A table of ionisation energy, band gap and electron affinity for films that contain aluminium

Using WC in PySCF, we obtained the ionisation energy, band gap and electron affinity of 6 films that contain aluminium. The table shows them. All geometries had been optimized with PBEsol before this work.

| crystal | crystal structure | film | ionisation energy (eV) | band gap (eV) | electron affinity (eV) |
|---|---|---|---|---|---|
| Al2AsP(100) | Pmn2_1 | 5.9 Å | 5.38 | 0.24 | 5.138 |
| Al2SbP(11-20) | R3m | 8.2 Å | 5.24 | 0.84 | 4.402 |
| AlCuTe2(110) | I-42d | 4.2 Å | 5.12 | 1.71 | 3.405 |
| AlP(11-20) | wurtzite | 7.7 Å | 5.94 | 1.84 | 4.102 |
| AlInAsP(11-20) | P3m1 | 4.1 Å | 5.65 | 1.99 | 3.661 |
| Al2S3(0001) | R-3c | 8.2 Å | 7.30 | 2.38 | 4.922 |

Al2S3(0001) has the largest band gap, 2.38 eV. Al2AsP(100) has the smallest band gap, 0.24 eV. A trend links the two properties. When the ionisation energy is higher, the band gap is usually larger as well. Al2AsP(100) and AlCuTe2(110) go against this trend. The ionisation energy of Al2AsP(100) is higher (5.38 eV against 5.12 eV). Yet its band gap is smaller: 0.24 eV against 1.71 eV.